# Calculated density of states near the Fermi level and work function for films with (110) faces

For 21 films with (110) faces, the density of states near the Fermi level and work function were computed at the RPBE level with VASP. The values are given in the table. The geometries were taken from an earlier relaxation with PBEsol.

| crystal | crystal structure | film | DOS within 0.2 eV of the Fermi level (states/eV per atom) | work function (eV) |
|---|---|---|---|---|
| ScVAl2(110) | Pmmm | 9.1 Å | 1.198 | 3.754 |
| CoNiPd2(110) | Pmm2 | 8.5 Å | 1.179 | 4.801 |
| Fe(110) | bcc | 9.9 Å | 1.148 | 4.647 |
| FeNi(110) | P4/mmm | 7.0 Å | 1.000 | 4.449 |
| LaAu(110) | CsCl type | 15.8 Å | 0.963 | 2.615 |
| ZrTiS2(110) | P4mm | 7.4 Å | 0.743 | 2.979 |
| Al2CoNi(110) | P4/mmm | 6.0 Å | 0.669 | 4.669 |
| WMoN2(110) | Pmm2 | 9.1 Å | 0.663 | 3.663 |
| MnFePdSi(110) | – | 8 Å, Fe at the surface | 0.641 | 4.456 |
| Al2CoIr(110) | Heusler | 8.3 Å | 0.608 | 4.813 |
| TiNbSi4(110) | F222 | 8.3 Å | 0.536 | 4.015 |
| TiAlCoRh(110) | P4mm | 6.4 Å | 0.528 | 4.531 |
| ScAl(110) | CsCl type | 21.3 Å | 0.505 | 3.567 |
| SrZn2Ag(110) | P4/mmm | 12.1 Å | 0.500 | 2.802 |
| LiGa2Ir(110) | – | 8 Å, Li at the surface | 0.399 | 3.904 |
| Mg2CdAu(110) | Heusler | 7.1 Å | 0.381 | 3.892 |
| ZnNi(110) | P4/mmm | 9.4 Å | 0.377 | 4.321 |
| TaC(110) | rock salt | 9.4 Å | 0.371 | 3.791 |
| NiPtSi2(110) | P4mm | 9.2 Å | 0.230 | 4.685 |
| GaBi(110) | zinc blende | 6.7 Å | 0.160 | 4.037 |
| ScN(110) | rock salt | 7.9 Å | 0.116 | 2.957 |

Among these crystals, the density of states near the Fermi level was highest for ScVAl2(110), with 1.198 states/eV per atom, and lowest for ScN(110), with 0.116 states/eV per atom. The density of states near the Fermi level and the work function did not follow each other in any evident way. Grouping the crystals showed a mean density of states near the Fermi level of 0.930 states/eV per atom for the 3 that contain iron, against 0.563 states/eV per atom for all others.